The following table gives the minimum direct gap, electron affinity and ionisation energy for 10 films with (100) faces. These values come from LDA calculations carried out in GPAW. Structural relaxation had been carried out with PBEsol before the present calculations.

```
crystal         crystal structure             film  minimum direct gap (eV)  electron affinity (eV)  ionisation energy (eV)
GaNO4(100)                    I-4            6.8 Å                      2.5                     5.0                     7.4
LiBiTeSe(100)              Pmn2_1            6.7 Å                      0.7                     4.5                     5.1
Ga2AsP(100)                 P-4m2           17.7 Å                      1.1                     4.4                     5.2
Al5As2P3(100)                Imm2            7.9 Å                      1.3                     4.4                     5.7
Ga3AsP2(100)               Cmc2_1           17.5 Å                      1.4                     4.1                     5.3
LiGaO2(100)                Pna2_1            8.1 Å                      2.0                     4.1                     6.1
LiSbBr2F2(100)             Pmn2_1            3.9 Å                      3.0                     4.0                     7.0
Al2InAs2P(100)              I-4m2            4.1 Å                      1.6                     4.0                     5.5
Mg3H2Cl4(100)              I4/mmm           14.6 Å                      3.7                     3.8                     7.5
Si3GeSn2(100)                Imm2  6.2 Å, H-capped                      1.0                     3.8                     4.7
```

The ionisation energy mostly increases together with the minimum direct gap. Ga3AsP2(100) departs from this trend. Its minimum direct gap is larger than that of Al5As2P3(100) (1.4 eV against 1.3 eV), yet its ionisation energy is lower (5.3 eV against 5.7 eV). The minimum direct gap spans from 0.7 eV for LiBiTeSe(100) to 3.7 eV for Mg3H2Cl4(100).